**Calculated maximum atomic spin moment and volume per atom of crystals that contain gold**

Using VASP with PBE+U, the maximum atomic spin moment and volume per atom were calculated for 10 crystals that contain gold, and the table below gives the values. Unlike the other columns, the mean atomic mass is not calculated but follows directly from the formula.

```
crystal    structure  max. spin moment of an atom (μB)  volume per atom (Å³)  mean atomic mass (u)
YV4Au3O12       Im-3                              1.84                  11.3                 53.78
Ni2AgAuF6       Cmcm                              1.83                  12.7                 53.62
VAuF6       P4_2/mcm                              0.00                  14.2                 45.24
NiAu2F5         Cmcm                              1.83                  14.5                 68.45
EuCo9Au4      I4/mcm                              6.74                  15.1                105.02
VAgAu2O4        C2/c                              0.00                  17.1                 77.09
GdAu3PtB      P6/mmm                              6.99                  18.0                159.01
EuAl10Au2       Cmcm                              6.71                  18.2                 62.75
VAuF4           Pmmn                              1.89                  18.3                 53.98
Eu5In4Au2       Pbam                              6.76                  30.0                146.64
```

For EuAl10Au2, the maximum atomic spin moment is 6.71 μB and the mean atomic mass is 62.75 u. For Eu5In4Au2, the maximum atomic spin moment is nearly the same at 6.76 μB, while the mean atomic mass is clearly different at 146.64 u. In most cases, a crystal with a larger maximum atomic spin moment also has a higher mean atomic mass. Against this trend, YV4Au3O12 has a larger maximum atomic spin moment than VAgAu2O4 (1.84 μB and 0.00 μB), but a mean atomic mass that is lower, 53.78 u as opposed to 77.09 u. Further, the mean atomic mass of VAuF4 (53.98 u) is lower than that of NiAu2F5 (68.45 u), even though VAuF4 has the larger maximum atomic spin moment of the two, with 1.89 μB against 1.83 μB. The 3 crystals that contain europium have a mean maximum atomic spin moment of 6.74 μB, the others one of 2.05 μB.